I calculated the density, mean nearest-neighbour distance and formation energy of 10 crystals of space group Imm2 with PBE+D3(BJ), using VASP 6.6.1, and the values are collected in the table below. Keep in mind that the mean atomic mass is not a computed result. It is fixed by the composition.

| crystal | density (g/cm³) | mean nearest-neighbour distance (Å) | formation energy (eV/atom) | mean atomic mass (u) |
|---|---|---|---|---|
| NbWMo2S8 | 5.7 | 2.4090 | −1.03 | 60.4 |
| VW3S8 | 7.0 | 2.3805 | −0.95 | 71.6 |
| V2TeS3 | 5.0 | 2.3865 | −0.81 | 54.3 |
| W2TeS3 | 8.5 | 2.4581 | −0.70 | 98.6 |
| W2TeSe3 | 9.6 | 2.5672 | −0.42 | 122.0 |
| Au4Br3Cl | 8.1 | 2.3897 | −0.17 | 132.9 |
| Al4AsPN2 | 2.6 | 2.1018 | 0.30 | 30.2 |
| B4AsPN2 | 2.9 | 1.7065 | 0.44 | 22.1 |
| B7SbP8 | 2.8 | 1.9044 | 0.46 | 27.8 |
| Ga4AsPN2 | 4.3 | 2.1139 | 0.54 | 51.6 |

I get the largest mean nearest-neighbour distance for W2TeSe3 (2.5672 Å) and the smallest mean nearest-neighbour distance for B4AsPN2 (1.7065 Å). I see a general trend: a larger mean nearest-neighbour distance usually comes with a higher density. One case that goes against this is Al4AsPN2 and B4AsPN2: Al4AsPN2 has the larger mean nearest-neighbour distance of the two (2.1018 Å against 1.7065 Å), yet its density of 2.6 g/cm³ is lower than the 2.9 g/cm³ of B4AsPN2. Going down the group, the mean nearest-neighbour distance rises at every step: B4AsPN2 1.7065 Å, Al4AsPN2 2.1018 Å, Ga4AsPN2 2.1139 Å. With a mean nearest-neighbour distance of 2.3865 Å, V2TeS3 is close to Au4Br3Cl at 2.3897 Å. Their densities, though, are 5.0 g/cm³ and 8.1 g/cm³.